# Computed surface energy and band gap for films with (11-20) faces

Values for surface energy and band gap of 9 films with (11-20) faces come from PBE calculations run in CP2K.

```
crystal         crystal structure    film  surface energy (J/m²)  band gap (eV)
GaInSb2(11-20)               P3m1   4.5 Å                   0.27            1.3
ZnS(11-20)                 P6_3mc   7.7 Å                   0.39            2.6
SrGe2(11-20)            CdI2 type  12.5 Å                   0.58            0.0
InAg2(11-20)                 R-3m   4.7 Å                   0.60            0.0
MnSb(11-20)             NiAs type   6.1 Å                   0.91            0.0
AlNiCu(11-20)                P3m1   5.4 Å                   1.44            0.0
TaSiC2(11-20)                P3m1   9.7 Å                   1.85            0.0
ScTiCN(11-20)                 R3m   9.4 Å                   2.64            0.0
Ti2C(11-20)                  R-3m   7.7 Å                   2.93            0.0
```

At 2.93 J/m², the surface energy of Ti2C(11-20) is the highest here. The surface energy of GaInSb2(11-20), 0.27 J/m², is the lowest. Crystals with a larger band gap mostly have a lower surface energy. Compare ZnS(11-20) and GaInSb2(11-20): the band gap of ZnS(11-20) is larger (2.6 eV against 1.3 eV), while its surface energy is higher (0.39 J/m² against 0.27 J/m²). Split the table: the 3 crystals that contain carbon average 2.47 J/m² in surface energy, the others 0.70 J/m².